## Density and volume per atom of crystals of space group P4/nmm

Here we list 13 crystals of space group P4/nmm together with their density and volume per atom. The values are results of PET-OMat-S+D3(BJ) calculations that we run in UPET.

| crystal | density (g/cm³) | volume per atom (Å³) |
|---|---|---|
| LiHO | 1.58 | 8.392 |
| NaMgAs | 3.07 | 22.019 |
| YClO | 4.69 | 16.570 |
| BaBrF | 5.11 | 25.600 |
| CsCdP | 5.28 | 28.963 |
| BaIF | 5.42 | 28.935 |
| ZnSe | 5.61 | 21.365 |
| LaSF | 5.62 | 18.706 |
| CuBr | 5.81 | 20.503 |
| LaIO | 6.08 | 25.653 |
| CuI | 6.44 | 24.570 |
| ZrSiTe | 6.75 | 20.261 |
| CdSnO2 | 6.82 | 16.018 |

We find no clear link between volume per atom and density in these data. The density follows from two numbers: the mean atomic mass and the volume per atom. Dividing the first, in u, by the second, in Å³, and multiplying by 1.6605 yields g/cm³. The density ranges from 1.58 g/cm³ for LiHO to 6.82 g/cm³ for CdSnO2.